We calculated the elastic constant C13, entropy at 298 K, shear modulus and elastic constant C11 of 10 crystals of two elements with PBEsol, running the calculations in VASP. The table gathers the results.

```
crystal            C13 (GPa)  entropy at 298 K (J/(K·mol of atoms))  shear modulus (GPa)  C11 (GPa)
SrGe2 (CdI2 type)         31                                   38.7                 29.8        102
AlF3 (R-3c)               29                                   17.1                 62.5        110
In2S3 (R-3c)              54                                   32.6                 24.8        126
Si3Sn (P-3m1)             32                                   26.0                 41.5        129
CaSi2 (CdI2 type)         37                                   26.9                 33.1        141
LaGa2 (P6/mmm)            40                                   40.7                 56.6        166
GaN (wurtzite)            92                                   16.5                108.2        346
BP (wurtzite)             28                                   10.0                164.1        413
CrSi2 (P6_422)           112                                   17.4                167.2        435
TaN (I4_1md)             165                                   17.2                270.0        778
```

In this table, shear modulus and elastic constant C11 tend to move in the same direction, with a higher shear modulus in most cases pairing with a higher elastic constant C11. The trend breaks for AlF3 and CaSi2: AlF3 has a higher shear modulus (62.5 GPa, against 33.1 GPa for CaSi2), but the elastic constant C11 of AlF3 is lower, at 110 GPa against 141 GPa.